# Calculated defect formation energy, maximum atomic spin moment and density of states near the Fermi level of point defects in crystals that contain iron

For this exercise we computed the defect formation energy, maximum atomic spin moment and density of states near the Fermi level of 13 point defects in crystals that contain iron with LDA, using VASP, and collected the results in the following table.

```json
[
  {"crystal": "Sr2FeCoO6", "crystal structure": "Fm-3m", "defect": "Co-on-Fe antisite, cell of 40 atoms", "defect formation energy (eV)": 1.4, "max. spin moment of an atom (μB)": 2.5, "DOS within 0.4 eV of the Fermi level (states/eV per atom)": 0.485},
  {"crystal": "Li2FeNiO4", "crystal structure": "I-4m2", "defect": "Fe-on-Li antisite (site 1 of 2), cell of 32 atoms", "defect formation energy (eV)": 2.4, "max. spin moment of an atom (μB)": 2.1, "DOS within 0.4 eV of the Fermi level (states/eV per atom)": 0.661},
  {"crystal": "KFe2As2", "crystal structure": "I4/mmm", "defect": "K vacancy, cell of 24 atoms", "defect formation energy (eV)": 1.9, "max. spin moment of an atom (μB)": 0.9, "DOS within 0.4 eV of the Fermi level (states/eV per atom)": 0.904},
  {"crystal": "MnFeCoSi", "crystal structure": "F-43m", "defect": "Mn-on-Co antisite, cell of 32 atoms", "defect formation energy (eV)": 0.0, "max. spin moment of an atom (μB)": 2.2, "DOS within 0.4 eV of the Fermi level (states/eV per atom)": 1.089},
  {"crystal": "Fe2Co3Ni3", "crystal structure": "P-4m2", "defect": "O interstitial, cell of 33 atoms", "defect formation energy (eV)": -0.5, "max. spin moment of an atom (μB)": 2.5, "DOS within 0.4 eV of the Fermi level (states/eV per atom)": 1.105},
  {"crystal": "MnFe", "crystal structure": "CsCl type", "defect": "Fe vacancy, cell of 31 atoms", "defect formation energy (eV)": 2.0, "max. spin moment of an atom (μB)": 1.5, "DOS within 0.4 eV of the Fermi level (states/eV per atom)": 1.578},
  {"crystal": "Fe3CoB2", "crystal structure": "Fmm2", "defect": "Fe vacancy (next to 4 B, 3 Co and 8 Fe), +1.6% biaxial strain in the (010) plane, cell of 23 atoms", "defect formation energy (eV)": 2.4, "max. spin moment of an atom (μB)": 1.6, "DOS within 0.4 eV of the Fermi level (states/eV per atom)": 1.030},
  {"crystal": "Fe3Co2Ni", "crystal structure": "P4/mmm", "defect": "Co-on-Ni antisite, cell of 24 atoms", "defect formation energy (eV)": -0.2, "max. spin moment of an atom (μB)": 2.6, "DOS within 0.4 eV of the Fermi level (states/eV per atom)": 1.166},
  {"crystal": "Fe3CoNiPt", "crystal structure": "P3m1", "defect": "Co-on-Fe antisite (next to 3 Co, 6 Fe, 3 Ni and 2 Pt), cell of 36 atoms", "defect formation energy (eV)": -0.1, "max. spin moment of an atom (μB)": 2.5, "DOS within 0.4 eV of the Fermi level (states/eV per atom)": 1.030},
  {"crystal": "Fe2Ni", "crystal structure": "I4/mmm", "defect": "Ni vacancy, −0.5% biaxial strain in the (001) plane, cell of 26 atoms", "defect formation energy (eV)": 2.3, "max. spin moment of an atom (μB)": 2.1, "DOS within 0.4 eV of the Fermi level (states/eV per atom)": 1.263},
  {"crystal": "InFeO3", "crystal structure": "P6_3/mmc", "defect": "Fe-on-In antisite, cell of 30 atoms", "defect formation energy (eV)": 1.0, "max. spin moment of an atom (μB)": 2.3, "DOS within 0.4 eV of the Fermi level (states/eV per atom)": 0.600},
  {"crystal": "FeNi3Pt4", "crystal structure": "P-4m2", "defect": "Fe-on-Ni antisite (next to 4 Ni and 8 Pt), cell of 32 atoms", "defect formation energy (eV)": -0.2, "max. spin moment of an atom (μB)": 2.8, "DOS within 0.4 eV of the Fermi level (states/eV per atom)": 1.287},
  {"crystal": "Fe3Si", "crystal structure": "Fm-3m", "defect": "Fe-on-Si antisite, cell of 32 atoms", "defect formation energy (eV)": 0.2, "max. spin moment of an atom (μB)": 2.2, "DOS within 0.4 eV of the Fermi level (states/eV per atom)": 1.002}
]
```

If you plot the maximum atomic spin moment against the defect formation energy, most points follow a falling trend, so a higher defect formation energy usually means a smaller maximum atomic spin moment. Contrary to this tendency, the Fe-on-Li antisite in Li2FeNiO4 has a higher defect formation energy than the K vacancy in KFe2As2 (2.4 eV against 1.9 eV), while its maximum atomic spin moment is larger (2.1 μB against 0.9 μB). The defect energies are for neutral defects, with atoms exchanged with the pure elements.